**Calculation of lattice parameter c and band gap for crystals of space group R3 that contain oxygen**

Listed below are the lattice parameter c and band gap of 13 crystals of space group R3 that contain oxygen. All values were calculated at the WC level, with GPAW used throughout.

| crystal | c (Å) | band gap (eV) |
|---|---|---|
| ScIn3O6 | 14.4732 | 2.153 |
| YGa2InO6 | 14.0480 | 2.336 |
| ScAl2InO6 | 13.2999 | 3.481 |
| Li2NbVO6 | 13.5679 | 2.579 |
| HfZn2GeO6 | 13.7921 | 2.988 |
| ScAlGaInO6 | 13.5856 | 3.122 |
| Li2NbBiO6 | 13.9902 | 1.616 |
| ScGa3O6 | 13.7264 | 3.170 |
| ScGa2InO6 | 13.9461 | 2.725 |
| ScAlGa2O6 | 13.6413 | 3.556 |
| ScGaIn2O6 | 14.1816 | 2.327 |
| HfZn2SnO6 | 14.0359 | 2.374 |
| Na2TaNbO6 | 13.6731 | 2.698 |

Where the band gap is larger, the lattice parameter c is mostly smaller. ScGa3O6 goes against this: its band gap is larger than that of Li2NbVO6 (3.170 eV against 2.579 eV), yet its lattice parameter c is larger (13.7264 Å against 13.5679 Å). The lattice parameter c ranges from 13.2999 Å for ScAl2InO6 to 14.4732 Å for ScIn3O6.